**Calculated densities of states near the Fermi level of crystals of four elements**

For 18 crystals of four elements, the densities of states near the Fermi level were calculated with LDA+U using GPAW 26.7.0, and the results are collected in the following table. Structural relaxation had been carried out with rev-vdW-DF2 before the properties were calculated. Unlike the other columns, the mean atomic mass does not come from the calculations. It is fixed by the formula of each crystal.

| crystal | structure | DOS within 0.2 eV of the Fermi level (states/eV per atom) | mean atomic mass (u) |
|---|---|---|---|
| CuPb2Cl2O2 | I4/mmm | 0.13 | 83.0 |
| Ni2SI2O | Pmm2 | 0.56 | 69.9 |
| CoBiSO2 | Pmm2 | 0.31 | 66.4 |
| CdCu2PbO4 | P4mm | 0.30 | 63.8 |
| HfCu2SnO4 | Cm | 0.10 | 61.0 |
| Cd2CuCl2O2 | I4/mmm | 0.15 | 55.9 |
| Ga2SeSO | P-6m2 | 0.15 | 53.3 |
| CdCu2SnO4 | P4mm | 0.30 | 52.8 |
| LaCoSO2 | Pmm2 | 0.24 | 52.4 |
| Ti2TeCl2O | Pmm2 | 0.57 | 51.7 |
| CdGe2SnO5 | P3m1 | 0.09 | 50.7 |
| CoRuSb2O6 | P4mm | 0.50 | 50.0 |
| Cu2GeSnO4 | Cm | 0.31 | 47.8 |
| Cu2GeSnO4 | P4mm | 0.31 | 47.8 |
| CuGe2SnO5 | P3m1 | 0.20 | 45.3 |
| Cu2SiSnO4 | Cm | 0.38 | 42.2 |
| Ca2CuCl2O2 | I4/mmm | 0.11 | 35.2 |
| VFeS2F2 | Pmm2 | 0.21 | 34.8 |

At 0.57 states/eV per atom, the density of states near the Fermi level of Ti2TeCl2O is highest among these crystals, and at 0.09 states/eV per atom, that of CdGe2SnO5 is lowest. No clear relation between the density of states near the Fermi level and the mean atomic mass is apparent in this table.